Calculations with r2SCAN in the unnamed code provide the defect formation energy, maximum shift of a host atom and outward shift of the neighbours of 6 point defects in crystals that contain antimony, which are given in the table below.

```
crystal,crystal structure,defect,defect formation energy (eV),max. shift of a host atom (Å),mean outward shift of neighbours (Å)
GaInSb2,R3m,"In-on-Ga antisite (site 1 of 2), cell of 32 atoms",-0.056,0.11,0.11
AlIn6Sb7,R3,"Al-on-In antisite (site 2 of 2), cell of 42 atoms",-0.001,0.14,-0.13
AlGaInSb3,Cm,"Ga-on-In antisite, cell of 36 atoms",0.076,0.14,-0.13
Ga6SbAsP4,C222,"As-on-Ga antisite (next to 4 P), cell of 48 atoms",2.597,0.16,0.14
CdSbO3,R3,"Cd vacancy (site 2 of 2), cell of 29 atoms",1.512,0.40,0.15
Ga6Sb3As2P,Cm,"Ga vacancy (site 6 of 6), cell of 23 atoms",2.687,0.51,-0.21
```

A tendency can be seen in the table: a larger maximum shift of a host atom mostly comes with a higher defect formation energy. The Cd vacancy in CdSbO3 and the As-on-Ga antisite in Ga6SbAsP4 form an exception: with maximum shift of a host atom values of 0.40 Å and 0.16 Å, the defect formation energy of the Cd vacancy in CdSbO3 (1.512 eV) is lower than that of the As-on-Ga antisite in Ga6SbAsP4 (2.597 eV). Of the crystals listed, the Ga vacancy in Ga6Sb3As2P has the largest maximum shift of a host atom, 0.51 Å, and the In-on-Ga antisite in GaInSb2 the smallest, 0.11 Å. A mean maximum shift of a host atom of 0.13 Å is found for the 3 crystals that contain indium, compared with 0.36 Å for the rest.

The defects are neutral, and their energies refer to atoms exchanged with the pure elements.